The table lists the volume per atom, density, density of states near the Fermi level and formation energy of 6 crystals of three elements. All values were calculated with revPBE in the unnamed code.

| crystal | structure | volume per atom (Å³) | density (g/cm³) | DOS within 0.2 eV of the Fermi level (states/eV per atom) | formation energy (eV/atom) |
|---|---|---|---|---|---|
| NbAl2Ni | I-4m2 | 15.08 | 5.66 | 0.884 | -0.2747 |
| HfNb2Si6 | C222 | 15.36 | 6.40 | 0.236 | -0.5178 |
| TiGaO3 | cubic perovskite | 11.82 | 4.65 | 0.361 | -1.7398 |
| NbRuMo | P3m1 | 16.06 | 9.99 | 1.286 | 0.0398 |
| NbAl2Co | I-4m2 | 14.81 | 5.77 | 0.799 | -0.2233 |
| TiInO3 | cubic perovskite | 12.23 | 5.72 | 0.282 | -1.8902 |

- NbRuMo has the highest density in the table, at 9.99 g/cm³. TiGaO3 has the lowest, at 4.65 g/cm³.
- In most cases, the crystal with the larger volume per atom also has the higher density.
- NbAl2Ni and NbAl2Co go against this tendency. The volume per atom of NbAl2Ni is larger, at 15.08 Å³ against 14.81 Å³. Yet its density is lower, at 5.66 g/cm³ against 5.77 g/cm³.
- The density of a crystal follows from two quantities. These are the mean atomic mass and the volume per atom. Their ratio, in u per Å³, times 1.6605 gives g/cm³.